Crystals that contain silicon and their calculated effective hole mass, band gap and effective electron mass

For 13 crystals that contain silicon, the effective hole mass, band gap and effective electron mass given in the table were obtained from RPBE calculations performed with GPAW 26.7.0. All calculations were carried out on structures that had been relaxed beforehand using PBE. The mean atomic mass given in the table follows from the composition alone and does not depend on the calculations.

| crystal | structure | hole mass (mₑ) | band gap (eV) | mean atomic mass (u) | electron mass (mₑ) |
|---|---|---|---|---|---|
| ZrSiC2 | P6_3mc | 0.24 | 0.7 | 36 | 0.233 |
| ZrSiC2 | P3m1 | 0.24 | 0.5 | 36 | 0.922 |
| HfSiC2 | P6_3mc | 0.43 | 1.1 | 58 | 0.334 |
| SiSnC2 | P6_3mc | 0.48 | 1.6 | 43 | 0.339 |
| Si5GeSnC5 | R3 | 0.58 | 1.6 | 33 | 0.358 |
| TiSiC2 | P6_3mc | 0.69 | 1.0 | 25 | 0.382 |
| ZrSi5C6 | P3m1 | 0.85 | 0.9 | 25 | 0.820 |
| Si3N4 | P31c | 1.38 | 4.7 | 20 | 0.701 |
| TiSiO4 | Pnc2 | 1.52 | 2.1 | 23 | 2.298 |
| HfSiO4 | Cmmm | 1.75 | 1.9 | 45 | 0.520 |
| SiCO4 | C222_1 | 1.95 | 6.6 | 17 | 0.797 |
| Li2In2SiGe3O12 | P1 | 2.84 | 2.8 | 34 | 0.378 |
| HfSiGe2N4O2 | P1 | 3.83 | 3.0 | 44 | 0.448 |

In the series TiSiC2 0.69 mₑ, ZrSiC2 (P6_3mc) 0.24 mₑ, HfSiC2 0.43 mₑ, in which a single element is replaced by the next one down its group, the effective hole mass does not change monotonically. In general, a larger effective hole mass goes along with a larger band gap in this set.

For ZrSi5C6 and SiSnC2 the tendency does not hold. With 0.85 mₑ, the effective hole mass of ZrSi5C6 is larger than the 0.48 mₑ of SiSnC2, yet its band gap, 0.9 eV, is smaller than 1.6 eV. A mean effective hole mass of 2.38 mₑ is found for the 5 crystals that contain oxygen, against 0.61 mₑ for the remaining crystals. With RPBE, calculated band gaps usually come out smaller than the measured values.